Calculations with PBEsol in the unnamed plane-wave code supply the band gap, density, formation energy and lattice parameter a of 8 crystals of space group P4mm that contain tin, and these values make up the table below.

| crystal | band gap (eV) | density (g/cm³) | formation energy (eV/atom) | a (Å) |
|---|---|---|---|---|
| Ni3Ag3Sn2 | 0.00 | 10.0 | -0.0453 | 4.0148 |
| Co3Ag3Sn2 | 0.00 | 10.0 | 0.1177 | 4.0200 |
| LaYPt4Sn4 | 0.00 | 11.3 | -0.8459 | 4.5298 |
| CaTi2SnO6 | 1.09 | 4.7 | -2.7668 | 3.7804 |
| ZrSnO3 | 1.28 | 6.0 | -2.4734 | 4.0611 |
| ZrTiSn2O6 | 1.47 | 5.8 | -2.4210 | 5.5438 |
| ZrSn2Pb3O9 | 1.87 | 8.7 | -1.8064 | 4.1044 |
| TiSnPb2O6 | 2.23 | 8.5 | -1.9185 | 5.6149 |

A higher density is generally accompanied by a higher formation energy in this table. The tendency does not hold in every case. Compare LaYPt4Sn4 and Co3Ag3Sn2: the former has the higher density (11.3 g/cm³ against 10.0 g/cm³), but its formation energy is lower (-0.8459 eV/atom against 0.1177 eV/atom). If we separate the 5 crystals that contain oxygen from the rest, we find a mean formation energy of -2.2772 eV/atom for them and of -0.2578 eV/atom for the others.

As a rule, PBEsol underestimates band gaps in comparison with measurement.